Table of density, effective electron mass and minimum direct gap for crystals of space group C222_1

This entry holds the density, effective electron mass and minimum direct gap of 8 crystals of space group C222_1, as calculated with r2SCAN in VASP.

| crystal | density (g/cm³) | electron mass (mₑ) | minimum direct gap (eV) |
|---|---|---|---|
| SiO2 | 2.2 | 0.6 | 6.33 |
| GeO2 | 3.6 | 0.5 | 4.17 |
| Na2ZnSiO4 | 3.3 | 0.4 | 4.04 |
| Na2CdSiO4 | 3.7 | 0.4 | 3.10 |
| Na2HgSiO4 | 4.9 | 0.5 | 2.14 |
| K4ZnP2 | 2.1 | 0.3 | 1.60 |
| Zn2CdTe3 | 5.7 | 0.1 | 1.51 |
| K4ZnSb2 | 2.8 | 0.2 | 1.44 |

The highest density in the table belongs to Zn2CdTe3 (5.7 g/cm³), the lowest to K4ZnP2 (2.1 g/cm³). Sorting by density does not bring the minimum direct gaps into any recognisable order. Down the group the density increases step by step: Na2ZnSiO4 3.3 g/cm³, Na2CdSiO4 3.7 g/cm³, Na2HgSiO4 4.9 g/cm³.